Calculated mean nearest-neighbour distance and minimum optical phonon frequency of elemental crystals

All entries in the table below, the mean nearest-neighbour distance and minimum optical phonon frequency of 9 elemental crystals, are results of calculations with r2SCAN+rVV10 performed in VASP.

```
crystal      mean nearest-neighbour distance (Å)  min. optical phonon at Γ (cm⁻¹)
C (R-3m)                                    1.42                           877.29
S (P3_221)                                  2.07                           121.89
Be (hcp)                                    2.21                           475.39
Fe (hcp)                                    2.38                           245.28
As (R-3m)                                   2.52                           195.17
Te (P3_221)                                 2.86                            87.73
Te (P3_121)                                 2.86                            87.87
Zr (hcp)                                    3.18                            87.57
Yb (hcp)                                    3.79                            30.43
```

As a rule, crystals with a larger mean nearest-neighbour distance tend to have a lower minimum optical phonon frequency, though the tendency is not strict. The tendency breaks down for Fe and S: Fe has the larger mean nearest-neighbour distance of the two (2.38 Å against 2.07 Å), yet its minimum optical phonon frequency (245.28 cm⁻¹) is higher than that of S (121.89 cm⁻¹). The minimum optical phonon frequency is highest for C (877.29 cm⁻¹) and lowest for Yb (30.43 cm⁻¹).